Calculated values of formation energy and lattice parameter c for 12 crystals of the WC type are collected in the table. The calculations used HSE06 in the unnamed plane-wave code.

| crystal | formation energy (eV/atom) | c (Å) |
|---|---|---|
| CuAg | 0.108 | 4.501 |
| AgPt | -0.072 | 4.833 |
| AgPd | -0.102 | 4.641 |
| NbC | -0.216 | 2.844 |
| TiC | -0.249 | 2.675 |
| MoN | -0.253 | 2.820 |
| TaC | -0.260 | 2.855 |
| TiTe | -0.732 | 3.609 |
| HfTe | -0.833 | 3.846 |
| LuTe | -1.289 | 3.974 |
| TaN | -1.290 | 2.875 |
| YTe | -1.496 | 4.018 |

The lattice parameter c does not follow the formation energy in any clear way across these crystals. Looking at the lattice parameter c alone, the range runs from 2.675 Å for TiC to 4.833 Å for AgPt.